For 8 crystals of space group Cm, we calculated the lattice parameter c, formation energy and band gap with WC, using GPAW 26.7.0, and collect the results here.

| crystal | c (Å) | formation energy (eV/atom) | band gap (eV) |
|---|---|---|---|
| GeC | 6.906 | 0.762 | 0.0 |
| GaIn3Sb2As2 | 7.595 | -0.143 | 0.0 |
| Al3As2P | 6.872 | -0.501 | 1.3 |
| AlGa3Te2S4 | 7.058 | -0.640 | 1.9 |
| Al3GaTe2S4 | 7.039 | -0.794 | 1.8 |
| KPTeH2O3 | 6.460 | -1.390 | 3.0 |
| KPH2SeO3 | 6.112 | -1.490 | 3.9 |
| KPH2SO3 | 5.974 | -1.548 | 4.6 |

On the whole, entries whose formation energy is higher show a smaller band gap. Compare AlGa3Te2S4 and Al3GaTe2S4: AlGa3Te2S4 has the higher formation energy, -0.640 eV/atom against -0.794 eV/atom, yet its band gap of 1.9 eV is larger than the 1.8 eV found for Al3GaTe2S4. Averaged over the 3 entries that contain potassium, the band gap is 3.8 eV. For the rest it is 1.0 eV.

Usually, WC gives band gaps smaller than those measured.